The outward shift of the neighbours and maximum shift of a host atom of lithium vacancies

Below are the outward shift of the neighbours and maximum shift of a host atom of 11 lithium vacancies. All values come from calculations with SevenNet-0+D3(BJ) in SevenNet.

```
crystal    crystal structure                                                                 defect  mean outward shift of neighbours (Å)  max. shift of a host atom (Å)
LiF                   I4/mmm  Li vacancy, +0.5% biaxial strain in the (001) plane, cell of 31 atoms                                 0.087                          0.097
LiTaO3                   R3c                                           Li vacancy, cell of 39 atoms                                 0.090                          0.103
LiNO3                   R-3c                                           Li vacancy, cell of 39 atoms                                 0.085                          0.108
Li2TaSbO6                 R3                             Li vacancy (site 1 of 2), cell of 39 atoms                                 0.070                          0.125
Li2MnF6             P4_2/mnm                                           Li vacancy, cell of 35 atoms                                 0.044                          0.150
Li2ZrF6                P-31m                                           Li vacancy, cell of 26 atoms                                 0.091                          0.163
Li8CeO6                  R-3                             Li vacancy (3-fold site), cell of 29 atoms                                 0.165                          0.173
LiC                     Immm                                           Li vacancy, cell of 31 atoms                                 0.024                          0.230
Li3Bi               P6_3/mmc                            Li vacancy (11-fold site), cell of 23 atoms                                −0.113                          0.448
Li3N                  P6/mmm                             Li vacancy (6-fold site), cell of 31 atoms                                −0.175                          0.457
LiInTe2                 P3m1                                           Li vacancy, cell of 35 atoms                                −0.330                          0.476
```

On the whole, the outward shift of the neighbours and the maximum shift of a host atom move in opposite directions: where the outward shift of the neighbours is larger, the maximum shift of a host atom is mostly smaller. Compare the Li vacancy in Li8CeO6 with the Li vacancy in LiNO3: the outward shift of the neighbours is larger for the Li vacancy in Li8CeO6 (0.165 Å) than for the Li vacancy in LiNO3 (0.085 Å), while the maximum shift of a host atom of the Li vacancy in Li8CeO6 (0.173 Å) is larger than that of the Li vacancy in LiNO3 (0.108 Å). This is an exception to the tendency. The tendency is broken once more by the Li vacancy in Li2ZrF6 and the Li vacancy in LiF. For the Li vacancy in Li2ZrF6 we find an outward shift of the neighbours of 0.091 Å, and for the Li vacancy in LiF one of 0.087 Å, so the Li vacancy in Li2ZrF6 has the larger outward shift of the neighbours. Its maximum shift of a host atom, however, is 0.163 Å and therefore larger than the 0.097 Å found for the Li vacancy in LiF.